# Films that contain silicon and their calculated mean nearest-neighbour distance and work function

The values in the table come from PBEsol calculations in the unnamed code and give the mean nearest-neighbour distance and work function of 10 films that contain silicon.

| crystal | crystal structure | film | mean nearest-neighbour distance (Å) | work function (eV) |
|---|---|---|---|---|
| NiSi2(311) | fluorite | 4.9 Å | 2.284 | 4.854 |
| PtSi(110) | – | 8 Å, Si at the surface | 2.358 | 4.847 |
| Al2Ni9Si16(311) | – | 15 Å, Al at the surface | 2.285 | 4.766 |
| Si2Ge3C(11-20) | P3m1 | 7.4 Å | 2.166 | 4.638 |
| WMoSi2Ge2(010) | Amm2 | 4.6 Å | 2.530 | 4.489 |
| Ti5Al12Co5Si8(010) | – | 10 Å, Si at the surface | 2.461 | 4.486 |
| AlPt5Si4(110) | – | 8 Å, Al at the surface | 2.361 | 4.481 |
| ThOsSi3(100) | I4mm | 10.5 Å | 2.496 | 4.164 |
| TiSi(110) | Pnma | 7.9 Å | 2.431 | 4.090 |
| BaPtSi3(100) | I4mm | 4.4 Å | 2.600 | 3.546 |

Crystals with a larger mean nearest-neighbour distance tend to have a smaller work function, though the relation is not strict. Compared with TiSi(110), WMoSi2Ge2(010) has a larger mean nearest-neighbour distance, 2.530 Å against 2.431 Å, but a work function that is larger, 4.489 eV against 4.090 eV. The mean nearest-neighbour distance is largest for BaPtSi3(100), at 2.600 Å, and smallest for Si2Ge3C(11-20), at 2.166 Å.